Results for point defects in crystals that contain niobium: density of states near the Fermi level, distance to the site's neighbours and change in volume per atom

This table holds calculated values of density of states near the Fermi level, distance to the site's neighbours and change in volume per atom for 11 point defects in crystals that contain niobium. The calculations used PBE and were run in VASP.

```
crystal    crystal structure                      defect  DOS within 0.4 eV of the Fermi level (states/eV per atom)  mean distance to neighbours (Å)  change in volume (%)
TaNb                  P4/nmm                    12.5% Hf                                                      1.394                             2.93                   1.1
Nb3W                   Fm-3m  In-doped, cell of 32 atoms                                                      0.978                             2.90                   0.9
Ti7NbC4                  R3m                      25% Cl                                                      0.735                             2.37                   5.6
HfNbO4                 P-4m2   V-doped, cell of 24 atoms                                                      0.610                             1.86                  -1.9
Ta2Nb4C3               P-3m1                    12.5% Mn                                                      0.457                             2.09                  -1.0
HfTi2NbN4               P3m1  Zr-doped, cell of 32 atoms                                                      0.396                             2.22                   1.6
NbAl6Mo               P4/mmm  Ge-doped, cell of 32 atoms                                                      0.385                             2.77                   0.4
TaNbC2                 P-3m1                    12.5% Sb                                                      0.353                             2.22                   1.3
TiTaNb2C4               P2/m                      25% Hf                                                      0.326                             2.26                   1.4
Ta2NbC2                 R-3m  Hf-doped, cell of 35 atoms                                                      0.318                             2.23                   0.7
Ta2NbAl9                Fmmm   V-doped, cell of 36 atoms                                                      0.195                             2.80                  -0.8
```

We find no clear link between the change in volume per atom and the distance to the site's neighbours for this set of crystals. The 5 crystals that contain carbon have a mean distance to the site's neighbours of 2.23 Å, the others one of 2.58 Å.